This table gives the band gaps of 10 crystals of space group P-3m1. The figures were calculated, using G0W0@PBEsol within VASP. Before these calculations, the structures were relaxed using PBE, which is not the method used for the values here. The mean atomic mass is simply read off from the formula of each crystal, not obtained from the calculations.

```
crystal,mean atomic mass (u),band gap (eV)
MgAl2C2,20.46,2.5
Ca2HN,23.79,2.6
Sc2AlN3,26.49,1.4
K2TiF6,26.67,8.8
YScAl2O6,28.38,5.6
NaCoO2,28.48,1.6
Sc2GaN3,33.61,1.8
Sc2GaInO6,37.04,3.2
Sc2InN3,41.13,2.1
ScInCu2O4,43.86,1.6
```

Of the crystals listed, K2TiF6 has the largest band gap (8.8 eV) and Sc2AlN3 the smallest (1.4 eV). Across the table, the band gap does not follow the mean atomic mass in any clear way. Consider Sc2AlN3 1.4 eV, Sc2GaN3 1.8 eV, Sc2InN3 2.1 eV. Here a single element moves down its group, and with each step the band gap becomes larger.